Calculated values of volume per atom, formation energy and effective hole mass for a set of crystals of space group P-3m1

Each row below is one of 12 crystals of space group P-3m1, with its volume per atom, formation energy and effective hole mass as calculated by VASP 6.6.1 using r2SCAN+D3(BJ).

<table>
<tr><th>crystal</th><th>volume per atom (Å³)</th><th>formation energy (eV/atom)</th><th>hole mass (mₑ)</th></tr>
<tr><td>MgH2O2</td><td>7.7</td><td>-1.93</td><td>1.326</td></tr>
<tr><td>TiSb2O6F2</td><td>13.6</td><td>-1.96</td><td>2.702</td></tr>
<tr><td>ZrMo2O8</td><td>15.7</td><td>-2.57</td><td>2.854</td></tr>
<tr><td>HfSnS4</td><td>22.6</td><td>-1.24</td><td>0.918</td></tr>
<tr><td>MoTeSe</td><td>22.9</td><td>-0.50</td><td>1.137</td></tr>
<tr><td>ZrSn3S8</td><td>23.0</td><td>-0.85</td><td>0.623</td></tr>
<tr><td>Mg2Ga2Te2S3</td><td>23.7</td><td>-1.07</td><td>0.291</td></tr>
<tr><td>ZrSn3Se4S4</td><td>24.5</td><td>-0.82</td><td>0.579</td></tr>
<tr><td>Zr2Se3S</td><td>24.9</td><td>-1.65</td><td>0.590</td></tr>
<tr><td>In4SeS3</td><td>27.2</td><td>-0.72</td><td>0.323</td></tr>
<tr><td>Ga2TeSe</td><td>27.4</td><td>-0.52</td><td>0.260</td></tr>
<tr><td>Ga4Te3Se</td><td>28.9</td><td>-0.46</td><td>0.215</td></tr>
</table>

If you sort by effective hole mass, ZrMo2O8 comes out on top with 2.854 mₑ, while Ga4Te3Se sits at the bottom with 0.215 mₑ. As a rule of thumb for this set, the larger the volume per atom, the smaller the effective hole mass, with some exceptions. An example that goes the other way: the volume per atom of ZrMo2O8 (15.7 Å³) is larger than that of MgH2O2 (7.7 Å³), and still ZrMo2O8 has a larger effective hole mass, 2.854 mₑ compared with 1.326 mₑ. The 3 crystals that contain oxygen have a mean effective hole mass of 2.294 mₑ. The others average 0.548 mₑ.